Here are 6 crystals with the cubic perovskite structure that contain fluorine. The columns show band gaps. These are calculated values. The method is GLLB-SC, and the program is GPAW. These calculations used fixed structures. They had been relaxed earlier with r2SCAN. The mean atomic mass is known from the formula alone. The calculations do not produce it.

| crystal | mean atomic mass (u) | band gap (eV) |
|---|---|---|
| CsPbF3 | 79.42 | 5.231 |
| CsHgF3 | 78.10 | 2.604 |
| CsCdF3 | 60.46 | 6.360 |
| KCdF3 | 41.70 | 6.212 |
| KZnF3 | 32.29 | 7.053 |
| KMgF3 | 24.08 | 13.142 |

There is an inverse trend here. Where the mean atomic mass is higher, the band gap is mostly smaller. Not every pair fits. CsPbF3 has the higher mean atomic mass, 79.42 u compared with 78.10 u for CsHgF3. Its band gap, 5.231 eV, is larger than the 2.604 eV of CsHgF3. The top value of the band gap belongs to KMgF3: 13.142 eV. The bottom value belongs to CsHgF3: 2.604 eV.